### Crystals of space group P4/mmm: Debye temperature, elastic constant C11 and volume per atom

This table covers 12 crystals of space group P4/mmm. Its columns hold the Debye temperature, elastic constant C11 and volume per atom, which we obtain from PET-MAD-S 1.6 calculations in UPET 0.3.1.

| crystal | elastic Debye temperature (K) | C11 (GPa) | volume per atom (Å³) |
|---|---|---|---|
| K2PtF4 | 210.1 | 46 | 18.2 |
| LiPb | 135.5 | 47 | 22.3 |
| HgPbSe2 | 183.6 | 84 | 26.8 |
| NaCuICl | 215.6 | 86 | 23.9 |
| ZrAg5 | 225.8 | 112 | 18.3 |
| Ti3Cu2W | 285.2 | 165 | 14.8 |
| TaSF2 | 351.9 | 255 | 19.3 |
| Ba2VInO6 | 511.7 | 274 | 13.6 |
| TiAl2W | 399.6 | 293 | 15.6 |
| ZrNbN2 | 516.5 | 365 | 11.5 |
| HfGeN2 | 488.9 | 384 | 11.6 |
| TaNbB2 | 547.1 | 428 | 12.3 |

HgPbSe2 has the largest volume per atom in the table, 26.8 Å³, and ZrNbN2 has the smallest volume per atom, 11.5 Å³. Where the volume per atom is larger, the Debye temperature tends to be lower. TaSF2 and K2PtF4 break the tendency. The volume per atom is larger for TaSF2 (19.3 Å³, against 18.2 Å³), while the Debye temperature is higher for TaSF2 (351.9 K, against 210.1 K).